For 7 crystals of space group R-3m, the lattice parameter c, density, band gap and volume per atom were calculated with r2SCAN0 in VASP 6.6.1 and collected in the table below.

| crystal | c (Å) | density (g/cm³) | band gap (eV) | volume per atom (Å³) |
|---|---|---|---|---|
| Mg2Al3GaO8 | 14.1328 | 4.10 | 7.782 | 9.474 |
| Mg2GaIn3O8 | 15.0132 | 5.86 | 4.867 | 11.960 |
| KScS2 | 21.7671 | 2.69 | 3.787 | 22.898 |
| NaScS2 | 19.6719 | 2.75 | 3.705 | 19.945 |
| YGaN2 | 15.3257 | 6.59 | 3.592 | 11.752 |
| GaInN2 | 15.3443 | 8.20 | 2.965 | 10.758 |
| ScInS2 | 22.4125 | 4.09 | 1.588 | 22.725 |

Of all entries, GaInN2 had the highest density, at 8.20 g/cm³, and KScS2 the lowest, at 2.69 g/cm³. A higher density tended to go with a smaller volume per atom in this table. Not every pair followed it. YGaN2 had a higher density than Mg2Al3GaO8 (6.59 g/cm³ against 4.10 g/cm³), but a volume per atom of 11.752 Å³, which was larger than the 9.474 Å³ of Mg2Al3GaO8. YGaN2 is the denser of the two although it has the larger volume per atom. The reason is that its atoms are heavier on average, with a mean atomic mass of 47 u against 23 u for Mg2Al3GaO8. The density was about the same for Mg2Al3GaO8 (4.10 g/cm³) and ScInS2 (4.09 g/cm³), while the volume per atom was not: 9.474 Å³ for Mg2Al3GaO8, 22.725 Å³ for ScInS2. Of the crystals in the table, 3 contain sulfur. Their mean density was 3.18 g/cm³, against 6.19 g/cm³ for the others.